Crystals of two elements: calculated effective hole mass, band gap and effective electron mass

For 14 crystals of two elements, the effective hole mass, band gap and effective electron mass were calculated with revPBE. The program used was FLEUR. The table below shows the results. The crystal structures were relaxed beforehand with a different method, PBEsol. Only the mean atomic mass does not come from the calculations. It is computed from the formula.

<table>
<tr><th>crystal</th><th>hole mass (mₑ)</th><th>mean atomic mass (u)</th><th>band gap (eV)</th><th>electron mass (mₑ)</th></tr>
<tr><td>B2Te5 (I4/m)</td><td>0.3</td><td>94</td><td>0.6</td><td>0.323</td></tr>
<tr><td>CaTe (rock salt)</td><td>0.3</td><td>84</td><td>1.5</td><td>0.347</td></tr>
<tr><td>SrSe (rock salt)</td><td>0.4</td><td>83</td><td>2.2</td><td>0.385</td></tr>
<tr><td>HfO2 (fluorite)</td><td>0.7</td><td>70</td><td>3.9</td><td>0.842</td></tr>
<tr><td>GaP (zinc blende)</td><td>0.2</td><td>50</td><td>1.7</td><td>0.323</td></tr>
<tr><td>Na3Sb (P6_3/mmc)</td><td>0.2</td><td>48</td><td>0.5</td><td>0.080</td></tr>
<tr><td>BAs (zinc blende)</td><td>0.2</td><td>43</td><td>1.2</td><td>0.296</td></tr>
<tr><td>GaN (wurtzite)</td><td>0.4</td><td>42</td><td>2.0</td><td>0.175</td></tr>
<tr><td>CaS (rock salt)</td><td>0.5</td><td>36</td><td>2.4</td><td>0.418</td></tr>
<tr><td>CrSi2 (P6_422)</td><td>1.1</td><td>36</td><td>0.4</td><td>0.816</td></tr>
<tr><td>Li3Sb (P6_3/mmc)</td><td>0.4</td><td>36</td><td>0.5</td><td>0.282</td></tr>
<tr><td>TiO2 (I4_1/amd)</td><td>1.5</td><td>27</td><td>2.2</td><td>0.593</td></tr>
<tr><td>BP (zinc blende)</td><td>0.3</td><td>21</td><td>1.2</td><td>0.313</td></tr>
<tr><td>KH (rock salt)</td><td>1.2</td><td>20</td><td>3.7</td><td>0.532</td></tr>
</table>

The effective electron mass and the effective hole mass tend to rise together: a larger effective electron mass usually goes with a larger effective hole mass. Compare GaP and GaN. GaP has the larger effective electron mass, 0.323 mₑ against 0.175 mₑ. Its effective hole mass, however, is smaller: 0.2 mₑ against 0.4 mₑ. The largest effective electron mass in the table belongs to HfO2 (0.842 mₑ), and the smallest to Na3Sb (0.080 mₑ).